I calculated longitudinal speed of sound, elastic constant C44 and volume per atom for 10 crystals that contain sulfur with SevenNet-l3i5, using SevenNet 0.13.0. The results are collected in the table below.

```
crystal	longitudinal speed of sound (km/s)	C44 (GPa)	volume per atom (Å³)
Ti2S2O (P-6m2)	6.6	34	15.713
MgZnCd2S4 (P3m1)	4.6	15	23.895
Zn7Se5S2 (R3m)	4.4	20	22.654
MgZn3Se2S2 (R3m)	4.7	17	22.650
LiTi2SbS6 (R3)	4.6	14	20.056
Pb3SeS2 (I4/mmm)	3.1	8	28.103
LiNbS3 (R-3)	4.2	11	20.192
Gd8Se3SO8 (P-3m1)	4.7	56	18.076
Cd4TeSeS2 (P3m1)	3.5	12	29.500
VAlSi2S2 (P4mm)	6.1	15	14.628
```

Of all the crystals, Ti2S2O has the highest longitudinal speed of sound, at 6.6 km/s, and Pb3SeS2 has the lowest, at 3.1 km/s. The volume per atom and the longitudinal speed of sound tend to move in opposite directions: a larger volume per atom usually comes with a lower longitudinal speed of sound.

This does not hold for MgZnCd2S4 and LiNbS3. Although MgZnCd2S4 has the larger volume per atom (23.895 Å³ against 20.192 Å³), its longitudinal speed of sound of 4.6 km/s is higher than that of LiNbS3, 4.2 km/s. I separated the 5 crystals that contain selenium from the rest. Their mean longitudinal speed of sound is 4.1 km/s, that of the rest 5.2 km/s.